The table lists the minimum direct gap and transverse speed of sound of 11 crystals that contain hafnium, all calculated with r2SCAN in the unnamed code.

```
crystal	minimum direct gap (eV)	transverse speed of sound (km/s)
ZrHfO4 (I-4m2)	4.9	2.6
SrHfO3 (cubic perovskite)	4.6	3.8
HfSiN2O (P2_1)	4.2	2.9
HfO2 (I4_1/amd)	5.3	2.4
HfZn2SiO6 (R3)	4.2	3.9
HfO2 (Pa-3)	5.0	3.3
HfO2 (Pca2_1)	5.2	3.4
MgHfN2 (P3m1)	3.7	3.1
HfTiO4 (I4_1md)	2.9	3.9
Hf2SN2 (P6_3/mmc)	2.3	2.8
ZrHfS4 (I-4m2)	1.3	2.7
```

In this set, the minimum direct gap does not follow the transverse speed of sound in any recognizable way.